Below are 11 crystals of space group Pm-3m that contain boron with their lattice parameter a and heat capacity at 300 K, each calculated with PBEsol using Quantum ESPRESSO.

| crystal | a (Å) | isobaric heat capacity at 300 K (J/(K·mol of atoms)) |
|---|---|---|
| Sc3PbB | 4.626 | 21.99 |
| SrB6 | 4.173 | 13.53 |
| BaB6 | 4.243 | 13.78 |
| CaB6 | 4.131 | 13.54 |
| LaB6 | 4.131 | 13.82 |
| Sc3TlB | 4.630 | 22.98 |
| Ti3AlB | 4.230 | 21.00 |
| Mg3PbB | 4.630 | 23.00 |
| Sc3SnB | 4.599 | 21.84 |
| Sc3InB | 4.634 | 22.95 |
| YRh3B | 4.151 | 22.32 |

As a rule, the lattice parameter a is larger where the heat capacity at 300 K is higher, with some exceptions. One exception is YRh3B, with a heat capacity at 300 K of 22.32 J/(K·mol of atoms) and a lattice parameter a of 4.151 Å, compared with BaB6, with a heat capacity at 300 K of 13.78 J/(K·mol of atoms) and a lattice parameter a of 4.243 Å. Its heat capacity at 300 K is higher, but its lattice parameter a is smaller. Crystals that contain scandium, 4 in this table, average 4.622 Å in lattice parameter a, while the others average 4.241 Å. Along CaB6 4.131 Å, SrB6 4.173 Å, BaB6 4.243 Å, where one element moves down its group and the rest stays the same, the lattice parameter a goes up at every step.